Density and volume per atom of crystals that contain vanadium

We look at the density and volume per atom of 15 crystals that contain vanadium. The numbers are calculated, not measured. The method is SevenNet-0, and the program is SevenNet. The mean atomic mass follows from the formula, not from the calculations.

| crystal | mean atomic mass (u) | density (g/cm³) | volume per atom (Å³) |
|---|---|---|---|
| Ta2V3Si (P6_3/mmc) | 90.5 | 10.142 | 14.812 |
| TiV2W (Heusler) | 83.4 | 9.336 | 14.833 |
| TaVSi2As2 (P4mm) | 73.0 | 7.841 | 15.455 |
| V3Rh (Pm-3n) | 63.9 | 7.780 | 13.646 |
| V3Ru (Fm-3m) | 63.5 | 7.849 | 13.428 |
| HfVB2 (P4/mmm) | 62.8 | 8.476 | 12.296 |
| VMn (CsCl type) | 52.9 | 7.383 | 11.907 |
| HfTi2VS8 (Pmmm) | 48.5 | 3.983 | 20.206 |
| TaNb2VO8 (Cmm2) | 45.5 | 6.233 | 12.115 |
| V4AsC2Cl (P-6m2) | 42.3 | 5.582 | 12.574 |
| V3B2 (P4/mbm) | 34.9 | 5.828 | 9.940 |
| YScV2O8 (I-4) | 30.3 | 4.366 | 11.528 |
| V2O5 (C2/c) | 26.0 | 4.020 | 10.733 |
| VB2 (P6_3/mmc) | 24.2 | 4.699 | 8.547 |
| VBO4 (Cmmm) | 21.0 | 4.117 | 8.454 |

The volume per atom is largest for HfTi2VS8 (20.206 Å³). It is smallest for VBO4 (8.454 Å³). Crystals with a larger volume per atom mostly have a higher mean atomic mass as well. This is a tendency, not a strict rule.

HfTi2VS8 and V3Rh do not fit the tendency. HfTi2VS8 has a larger volume per atom (20.206 Å³, against 13.646 Å³ for V3Rh). Its mean atomic mass is lower all the same (48.5 u, against 63.9 u). V4AsC2Cl and VMn give another counterexample. Here V4AsC2Cl has a larger volume per atom than VMn, at 12.574 Å³ versus 11.907 Å³. But the mean atomic mass of V4AsC2Cl is lower, at 42.3 u versus 52.9 u. Among the crystals that contain boron, 4 in all, the mean volume per atom is 9.809 Å³. Among the remaining ones it is 13.749 Å³.